The formation energy and maximum atomic spin moment of crystals of two elements

Calculations with LDA in Quantum ESPRESSO provide the formation energy and maximum atomic spin moment of 13 crystals of two elements, which are set out in the table below. The column of mean atomic masses stands apart from the rest, as these values follow from the formula rather than from the calculations.

```
crystal            mean atomic mass (u)  formation energy (eV/atom)  max. spin moment of an atom (μB)
Cr2F5 (C2/c)                      28.43                       -2.50                              2.85
VPd3 (Cu3Au type)                 92.55                       -0.24                              1.16
Ni2Pt (Cmmm)                     104.16                       -0.06                              0.69
FeNi (R-3m)                       57.27                        0.02                              2.16
Ni5Pd2 (C2/m)                     72.33                        0.06                              0.72
Cr3Fe2 (C2/m)                     53.54                        0.06                              1.60
Co3Pd4 (C2/m)                     86.07                        0.07                              1.94
Co4Cu (Immm)                      59.86                        0.08                              1.58
NiPd (WC type)                    82.56                        0.12                              0.82
CoCu3 (Cmmm)                      62.39                        0.13                              1.48
Mn3Co (Cmmm)                      55.94                        0.14                              1.49
Fe4P (Pm-3m)                      50.87                        0.49                              2.97
Fe4As (Pm-3m)                     59.66                        1.09                              3.04
```

On the whole, crystals with a higher mean atomic mass tend to have a smaller maximum atomic spin moment, although the tendency is not without exceptions. Co3Pd4 runs against this tendency: its mean atomic mass of 86.07 u is higher than that of CoCu3 (62.39 u), yet its maximum atomic spin moment, 1.94 μB, is larger than the 1.48 μB found for CoCu3. Of all the crystals listed, Fe4As shows the largest maximum atomic spin moment (3.04 μB), while the smallest maximum atomic spin moment belongs to Ni2Pt (0.69 μB).